Table 1 gives calculated values of electron affinity, ionisation energy and band gap for 8 films that contain magnesium. The calculations used r2SCAN and were run in VASP.

```
crystal	crystal structure	film	electron affinity (eV)	ionisation energy (eV)	band gap (eV)
MgTaNbO6(100)	P-42_1m	7.1 Å	5.047	8.2	3.191
Mg2Hg2SeS3(11-20)	R3m	8.4 Å	4.244	6.3	2.013
MgPbSe2(11-20)	R-3m	6.1 Å	4.013	4.5	0.503
MgScGa(110)	half-Heusler	9.0 Å	3.716	4.0	0.280
MgZn2CdS4(010)	Cm	7.8 Å	3.452	6.5	3.034
MgSe(001)	rock salt	10.9 Å	2.966	5.6	2.666
Mg2Sn(111)	antifluorite	15.6 Å	2.941	3.4	0.456
MgS(11-20)	wurtzite	18.1 Å	2.634	6.8	4.126
```

At 4.126 eV, the band gap of MgS(11-20) is the largest in the set. At 0.280 eV, that of MgScGa(110) is the smallest. In most cases, a higher ionisation energy goes with a larger band gap.

A counterexample is found in MgTaNbO6(100) and MgS(11-20). With 8.2 eV against 6.8 eV, MgTaNbO6(100) has the higher ionisation energy. With 3.191 eV against 4.126 eV, its band gap is still smaller than that of MgS(11-20). Crystals that contain sulfur number 3 in this table. Their mean band gap is 3.058 eV, compared with 1.419 eV for the others.